The following data cover 8 crystals of three elements. Their formation energy, Fermi velocity, density of states near the Fermi level and volume per atom were calculated with r2SCAN, using the unnamed code.

```json
[
  {"crystal": "MoSiC2 (R3m)", "formation energy (eV/atom)": 0.2185, "mean Fermi velocity (×10⁵ m/s)": 3.2, "DOS within 0.2 eV of the Fermi level (states/eV per atom)": 0.356, "volume per atom (Å³)": 11.6},
  {"crystal": "Ac2ZnSn (Heusler)", "formation energy (eV/atom)": -0.4923, "mean Fermi velocity (×10⁵ m/s)": 4.1, "DOS within 0.2 eV of the Fermi level (states/eV per atom)": 0.777, "volume per atom (Å³)": 32.4},
  {"crystal": "Ru2AsS (Pmm2)", "formation energy (eV/atom)": -0.0268, "mean Fermi velocity (×10⁵ m/s)": 3.7, "DOS within 0.2 eV of the Fermi level (states/eV per atom)": 0.486, "volume per atom (Å³)": 15.2},
  {"crystal": "NbMoN2 (R-3m)", "formation energy (eV/atom)": -0.6013, "mean Fermi velocity (×10⁵ m/s)": 5.4, "DOS within 0.2 eV of the Fermi level (states/eV per atom)": 0.661, "volume per atom (Å³)": 10.4},
  {"crystal": "Mg2ZnAg (Heusler)", "formation energy (eV/atom)": -0.1345, "mean Fermi velocity (×10⁵ m/s)": 13.3, "DOS within 0.2 eV of the Fermi level (states/eV per atom)": 0.257, "volume per atom (Å³)": 17.7},
  {"crystal": "Ti2NiMo (Heusler)", "formation energy (eV/atom)": -0.2867, "mean Fermi velocity (×10⁵ m/s)": 3.5, "DOS within 0.2 eV of the Fermi level (states/eV per atom)": 0.484, "volume per atom (Å³)": 14.4},
  {"crystal": "TaFeRu2 (Heusler)", "formation energy (eV/atom)": -0.3126, "mean Fermi velocity (×10⁵ m/s)": 5.0, "DOS within 0.2 eV of the Fermi level (states/eV per atom)": 0.284, "volume per atom (Å³)": 14.5},
  {"crystal": "FeCo2Pb (Heusler)", "formation energy (eV/atom)": 0.2754, "mean Fermi velocity (×10⁵ m/s)": 9.5, "DOS within 0.2 eV of the Fermi level (states/eV per atom)": 0.169, "volume per atom (Å³)": 14.0}
]
```

The formation energies and densities of states near the Fermi level broadly run in opposite directions: crystals with a higher formation energy mostly show a lower density of states near the Fermi level. The tendency does not hold for Ru2AsS and TaFeRu2. Here the crystal with the higher formation energy, Ru2AsS (-0.0268 eV/atom against -0.3126 eV/atom), has the higher density of states near the Fermi level (0.486 states/eV per atom against 0.284 states/eV per atom). The highest formation energy in the table belongs to FeCo2Pb, at 0.2754 eV/atom, and the lowest to NbMoN2, at -0.6013 eV/atom.